For this exercise we took 17 crystals of four elements and calculated their mean nearest-neighbour distance and density with MACE-MPA-0, using MACE 0.3.16. The results are in the table. The mean atomic mass depended only on the formula, so it was not part of the calculated results.

| crystal | mean nearest-neighbour distance (Å) | mean atomic mass (u) | density (g/cm³) |
|---|---|---|---|
| Cs2SnI4Br2 (Imm2) | 3.0829 | 116.88 | 4.215 |
| Sr2ZrHfP4 (Imma) | 2.7474 | 71.11 | 5.135 |
| NaAsTeSe (P3m1) | 2.6724 | 76.12 | 3.744 |
| Al8Cu6IrRu (Cmmm) | 2.5704 | 55.65 | 6.975 |
| Pd5PtSiGe2 (Pm) | 2.4947 | 100.06 | 10.902 |
| Zn2Hg2SnS5 (Imm2) | 2.4587 | 81.09 | 5.417 |
| CdAg2SiSe4 (Ama2) | 2.4390 | 84.01 | 5.242 |
| Al4GaAs3P2 (Imm2) | 2.4239 | 46.44 | 3.457 |
| RbTiSeO (Pmm2) | 2.3275 | 57.08 | 3.574 |
| Cr4FeCuS8 (F-43m) | 2.3020 | 41.70 | 3.975 |
| Zr4HfTiN6 (Cm) | 2.2426 | 56.27 | 7.990 |
| Ta2NbWC4 (P-6m2) | 2.2415 | 85.84 | 12.707 |
| KLaMoO4 (I4mm) | 2.1496 | 48.28 | 5.406 |
| LuHf2TaO8 (I-4) | 2.0103 | 70.07 | 10.106 |
| BaGe3SnO9 (P-6c2) | 1.8573 | 44.14 | 4.631 |
| AlGaGeO5 (Pc) | 1.8089 | 31.17 | 4.217 |
| Hf3Si4GeO16 (P1) | 1.7065 | 40.68 | 3.821 |

Next we compared the mean atomic mass with the mean nearest-neighbour distance. Crystals with a higher mean atomic mass mostly had a larger mean nearest-neighbour distance as well, though not in every case. The trend breaks for Ta2NbWC4 and Al8Cu6IrRu. Although the mean atomic mass of Ta2NbWC4 is higher (85.84 u, compared with 55.65 u for Al8Cu6IrRu), the mean nearest-neighbour distance of Ta2NbWC4 is smaller (2.2415 Å, compared with 2.5704 Å). The tendency did not hold for LuHf2TaO8 and Al4GaAs3P2 either. Although LuHf2TaO8 had a higher mean atomic mass (70.07 u, compared with 46.44 u for Al4GaAs3P2), its mean nearest-neighbour distance (2.0103 Å) was smaller than that of Al4GaAs3P2 (2.4239 Å). Looking down the mean nearest-neighbour distance column, we found the largest value for Cs2SnI4Br2 (3.0829 Å) and the smallest for Hf3Si4GeO16 (1.7065 Å). We compared Sr2ZrHfP4 and LuHf2TaO8, which had nearly the same mean atomic mass: 71.11 u and 70.07 u. Their mean nearest-neighbour distance came out clearly different, at 2.7474 Å and 2.0103 Å.